## Table of density of states near the Fermi level and minimum optical phonon frequency for crystals of space group P2/m

For 7 crystals of space group P2/m, the table gives the density of states near the Fermi level and minimum optical phonon frequency as calculated with PBEsol in the unnamed plane-wave code.

| crystal | DOS within 0.2 eV of the Fermi level (states/eV per atom) | min. optical phonon at Γ (cm⁻¹) |
|---|---|---|
| ZnCu7 | 0.3 | 81.60 |
| ZrNbTe2Se2 | 0.6 | 91.35 |
| ZrTaW2 | 1.1 | 118.72 |
| Ti4Si3Ge | 0.5 | 95.52 |
| HfVMo2 | 1.1 | 125.02 |
| Al5Co | 0.4 | 106.16 |
| ZrTaTe2Se2 | 0.5 | 81.88 |

At 125.02 cm⁻¹, the minimum optical phonon frequency of HfVMo2 is the highest in the table. At 81.60 cm⁻¹, that of ZnCu7 is the lowest. Where the density of states near the Fermi level is higher, the minimum optical phonon frequency is usually higher too. ZrNbTe2Se2 and Al5Co are an exception. With 0.6 states/eV per atom against 0.4 states/eV per atom, ZrNbTe2Se2 has the higher density of states near the Fermi level, yet its minimum optical phonon frequency of 91.35 cm⁻¹ is lower than the 106.16 cm⁻¹ of Al5Co.